Computed elastic constant C12, formation energy and minimum optical phonon frequency for a set of crystals of space group I-4m2

Listed below are 18 crystals of space group I-4m2 together with their elastic constant C12, formation energy and minimum optical phonon frequency. Each value comes from a calculation with LDA in GPAW 26.7.0.

```
crystal,C12 (GPa),formation energy (eV/atom),min. optical phonon at Γ (cm⁻¹)
Al3Sb2As,24.2,-0.2350,62
Si2Ge3Sn,25.9,0.0630,60
MgHg2Te3,26.9,-0.3786,23
Al2GaSbAs2,27.8,-0.2830,65
In3SbAs2,27.9,-0.1540,41
GaB2SbAs2,27.9,0.1436,87
Al3SbAs2,29.1,-0.3379,69
ZnHg2Te3,29.2,-0.2286,24
AlGa2SbP2,32.1,-0.3245,65
MgZn2Se3,32.2,-0.8467,62
Al2GaAs2P,33.7,-0.4574,81
Al2BAs2P,33.9,-0.2059,105
Al2InAs2P,34.7,-0.4064,64
AlGa2P2N,50.1,-0.3799,108
TiSi2C3,54.5,-0.0826,212
ZrGeO4,107.8,-2.8149,166
ScTaO4,108.0,-3.5445,111
Sc2SeO2,150.1,-3.0453,71
```

In most cases, a higher elastic constant C12 goes together with a higher minimum optical phonon frequency. One exception: Al2InAs2P has a higher elastic constant C12 than GaB2SbAs2 (34.7 GPa against 27.9 GPa), while the minimum optical phonon frequency of Al2InAs2P is lower (64 cm⁻¹ against 87 cm⁻¹).

Another exception is ZnHg2Te3 compared with Al2GaSbAs2. The elastic constant C12 of ZnHg2Te3 is higher, at 29.2 GPa versus 27.8 GPa, but its minimum optical phonon frequency (24 cm⁻¹) is lower than that of Al2GaSbAs2 (65 cm⁻¹). The 3 crystals that contain oxygen have a mean elastic constant C12 of 122.0 GPa. For the others, the mean is 32.7 GPa.